Surface energy and mean nearest-neighbour distance of films that contain carbon

Calculated values of the surface energy and mean nearest-neighbour distance are reported for 9 films that contain carbon. The unnamed code was used throughout, with PBEsol as the method.

| crystal | crystal structure | film | surface energy (J/m²) | mean nearest-neighbour distance (Å) |
|---|---|---|---|---|
| Nb4C3(11-20) | R-3m | 4.7 Å | 3.4 | 2.0651 |
| TiCrC2(11-20) | R-3m | 5.9 Å | 3.1 | 1.9456 |
| Hf3CN2(001) | Immm | 14.5 Å | 2.8 | 2.2166 |
| TiCrCN(11-20) | R3m | 5.9 Å | 2.7 | 1.8774 |
| VMoC(100) | I-4m2 | 6.2 Å | 2.5 | 2.0082 |
| NbC(110) | zinc blende | 10.2 Å | 2.2 | 2.0374 |
| SrB2C2(101) | I4/mcm | 8.9 Å | 1.3 | 1.7322 |
| Si7C(010) | Cm | 9.1 Å | 1.3 | 2.1000 |
| Zr4P4C(100) | I4/mmm | 6.9 Å | 0.9 | 2.3963 |

Among the crystals considered, Zr4P4C(100) has the largest mean nearest-neighbour distance, at 2.3963 Å, while the smallest mean nearest-neighbour distance, 1.7322 Å, is obtained for SrB2C2(101). The mean nearest-neighbour distance does not vary in any systematic way with the surface energy for these crystals.